### Computed density, band gap and volume per atom for crystals that contain fluorine

This brief covers 9 crystals that contain fluorine. Their density, band gap and volume per atom, as listed in the table, were calculated with PBE in Quantum ESPRESSO 7.5. It is known that PBE generally underestimates band gaps relative to measurement. Not all of the crystals considered here are necessarily obtainable, as calculations of this kind cannot show this. Some exist only as computed structures.

| crystal | structure | density (g/cm³) | band gap (eV) | volume per atom (Å³) |
|---|---|---|---|---|
| Na4Br3F | Pm-3m | 2.93 | 4.152 | 24.805 |
| In2F | CdI2 type | 6.31 | 0.000 | 21.793 |
| RbNaGeF6 | P3m1 | 3.18 | 5.710 | 17.114 |
| AlTlF4 | I4/mcm | 5.80 | 4.263 | 14.666 |
| KCdCO3F | P-6m2 | 3.76 | 1.806 | 14.562 |
| LiAgF2 | P4/mmm | 4.61 | 0.368 | 13.761 |
| AlPbH2O2F3 | P-1 | 5.20 | 4.497 | 11.545 |
| Li4ClF3 | Pm-3m | 2.27 | 7.354 | 10.991 |
| LiBF4 | P-43m | 2.50 | 8.400 | 10.367 |

In terms of band gap, LiBF4 (8.400 eV) and In2F (0.000 eV) mark the two ends of the range. Crystals with a larger band gap tend to have a lower density. The tendency does not hold for AlTlF4 compared with KCdCO3F. Although the band gap of AlTlF4 is larger, 4.263 eV as opposed to 1.806 eV, its density of 5.80 g/cm³ is higher than the 3.76 g/cm³ of KCdCO3F.